The values in this table are calculated maximum shift of a host atom, outward shift of the neighbours and defect formation energy for 9 point defects in crystals that contain cobalt, obtained with SevenNet-l3i5 as implemented in SevenNet.

```json
[
  {"crystal": "CoNi3Si8", "crystal structure": "Pmmm", "defect": "Co-on-Ni antisite (site 2 of 2), cell of 24 atoms", "max. shift of a host atom (Å)": 0.02, "mean outward shift of neighbours (Å)": -0.022, "defect formation energy (eV)": -0.44},
  {"crystal": "Al5Co", "crystal structure": "P2/m", "defect": "Al-on-Co antisite, +2% biaxial strain in the (001) plane, cell of 24 atoms", "max. shift of a host atom (Å)": 0.29, "mean outward shift of neighbours (Å)": 0.124, "defect formation energy (eV)": 0.63},
  {"crystal": "Al2CoRu", "crystal structure": "Heusler", "defect": "Al-on-Co antisite, cell of 32 atoms", "max. shift of a host atom (Å)": 0.11, "mean outward shift of neighbours (Å)": 0.106, "defect formation energy (eV)": 0.74},
  {"crystal": "Al4CoCu2Ir", "crystal structure": "Cmm2", "defect": "Al-on-Co antisite, cell of 32 atoms", "max. shift of a host atom (Å)": 0.20, "mean outward shift of neighbours (Å)": 0.058, "defect formation energy (eV)": 1.21},
  {"crystal": "HfCo2Si2", "crystal structure": "I4/mmm", "defect": "Co-on-Hf antisite, cell of 25 atoms", "max. shift of a host atom (Å)": 0.08, "mean outward shift of neighbours (Å)": 0.006, "defect formation energy (eV)": 3.16},
  {"crystal": "CoPt3Si2Ge2", "crystal structure": "Pm", "defect": "Co-on-Si antisite (6-fold site), cell of 32 atoms", "max. shift of a host atom (Å)": 0.24, "mean outward shift of neighbours (Å)": 0.104, "defect formation energy (eV)": 1.81},
  {"crystal": "TiCoSi", "crystal structure": "P-62m", "defect": "Co vacancy, cell of 26 atoms", "max. shift of a host atom (Å)": 0.07, "mean outward shift of neighbours (Å)": 0.001, "defect formation energy (eV)": 1.77},
  {"crystal": "EuAl9Co2", "crystal structure": "P6/mmm", "defect": "Co vacancy, cell of 23 atoms", "max. shift of a host atom (Å)": 0.13, "mean outward shift of neighbours (Å)": -0.008, "defect formation energy (eV)": 2.09},
  {"crystal": "Al9Co7", "crystal structure": "Pm-3m", "defect": "Al-on-Co antisite (site 2 of 3), cell of 32 atoms", "max. shift of a host atom (Å)": 0.10, "mean outward shift of neighbours (Å)": 0.082, "defect formation energy (eV)": 2.47}
]
```

The largest maximum shift of a host atom in the table belongs to the Al-on-Co antisite in Al5Co, at 0.29 Å, and the smallest to the Co-on-Ni antisite in CoNi3Si8, at 0.02 Å. Across the table, the outward shift of the neighbours tends to be larger in crystals whose maximum shift of a host atom is larger. The Al-on-Co antisite in Al4CoCu2Ir and the Al-on-Co antisite in Al2CoRu go against this tendency. The maximum shift of a host atom of the Al-on-Co antisite in Al4CoCu2Ir is larger (0.20 Å against 0.11 Å), yet its outward shift of the neighbours is smaller: 0.058 Å against 0.106 Å.

All defects are neutral. Their energies refer to atoms exchanged with the pure elements.